We calculate the formation energy, volume per atom and transverse speed of sound of 16 crystals that contain aluminium with SevenNet-l3i5, using SevenNet, and collect the values in the table below.

<table>
<tr><th>crystal</th><th>structure</th><th>formation energy (eV/atom)</th><th>volume per atom (Å³)</th><th>transverse speed of sound (km/s)</th></tr>
<tr><td>LaYAl2O6</td><td>Fm-3m</td><td>-3.244</td><td>10.699</td><td>4.52</td></tr>
<tr><td>BaZrAl2O6</td><td>P4/mmm</td><td>-2.841</td><td>10.767</td><td>4.26</td></tr>
<tr><td>YAlSi2O7</td><td>C2</td><td>-3.013</td><td>11.264</td><td>4.27</td></tr>
<tr><td>Mg2Sc2AlGaO8</td><td>Pm</td><td>-2.888</td><td>11.329</td><td>4.18</td></tr>
<tr><td>AlRuBi2O6</td><td>R-3</td><td>-1.477</td><td>11.879</td><td>2.38</td></tr>
<tr><td>Al3Ni2Rh</td><td>P-3m1</td><td>-0.814</td><td>12.657</td><td>2.37</td></tr>
<tr><td>AlGa5PN5</td><td>Cm</td><td>-0.456</td><td>12.720</td><td>3.60</td></tr>
<tr><td>Y3Sc2AlN6</td><td>P2/m</td><td>-1.586</td><td>12.747</td><td>4.45</td></tr>
<tr><td>Ba2TaAlO6</td><td>Fm-3m</td><td>-2.986</td><td>13.074</td><td>3.50</td></tr>
<tr><td>Al2RhRu</td><td>P2/m</td><td>-0.939</td><td>13.482</td><td>3.04</td></tr>
<tr><td>Al3NiPtIr</td><td>P4mm</td><td>-0.871</td><td>13.637</td><td>1.59</td></tr>
<tr><td>AlGaCo</td><td>half-Heusler</td><td>-0.288</td><td>15.182</td><td>2.18</td></tr>
<tr><td>SrAlGaGe2O8</td><td>P3</td><td>-2.234</td><td>15.423</td><td>2.85</td></tr>
<tr><td>TiAlPtW</td><td>P4mm</td><td>-0.557</td><td>15.434</td><td>2.24</td></tr>
<tr><td>Al3GaTe3Se</td><td>Immm</td><td>-0.237</td><td>24.062</td><td>2.38</td></tr>
<tr><td>Cs2AlGaS4</td><td>C2</td><td>-1.216</td><td>32.922</td><td>1.36</td></tr>
</table>

Where the volume per atom is larger, the transverse speed of sound is mostly lower. Al2RhRu departs from this tendency: its volume per atom is larger than that of Al3Ni2Rh (13.482 Å³ against 12.657 Å³), yet its transverse speed of sound is higher (3.04 km/s against 2.37 km/s).